The ionisation energy, electron affinity and band gap of 7 films with (11-20) faces are tabulated below. I obtained them from calculations with revPBE+D3(BJ), carried out in SIESTA. The crystal structures were relaxed beforehand with PBEsol.

| crystal | crystal structure | film | ionisation energy (eV) | electron affinity (eV) | band gap (eV) |
|---|---|---|---|---|---|
| MgGeN2(11-20) | P3m1 | 4.8 Å | 4.846 | 3.9 | 0.95 |
| GaAlSb2(11-20) | R3m | 8.7 Å | 4.471 | 3.8 | 0.71 |
| Li2Ag2BrCl3(11-20) | R3m | 9.5 Å | 6.135 | 3.5 | 2.65 |
| Al3In2As2P3(11-20) | R3m | 4.0 Å | 5.464 | 3.4 | 2.03 |
| LaGaO3(11-20) | R-3c | 11.1 Å | 5.969 | 3.1 | 2.91 |
| MgZn3CdS5(11-20) | R3m | 3.9 Å | 6.065 | 2.9 | 3.18 |
| AlB2N3(11-20) | P3m1 | 8.2 Å | 5.123 | 2.9 | 2.25 |

The ionisation energy ranges from 4.471 eV for GaAlSb2(11-20) to 6.135 eV for Li2Ag2BrCl3(11-20). The data show a positive link between ionisation energy and band gap, although some crystals may not follow it. I find that Li2Ag2BrCl3(11-20) and LaGaO3(11-20) break the tendency. Li2Ag2BrCl3(11-20) has the higher ionisation energy (6.135 eV to 5.969 eV), while its band gap, 2.65 eV, is smaller than that of LaGaO3(11-20), 2.91 eV. The 3 crystals that contain aluminium have a mean ionisation energy of 5.019 eV. For the others the mean is 5.754 eV.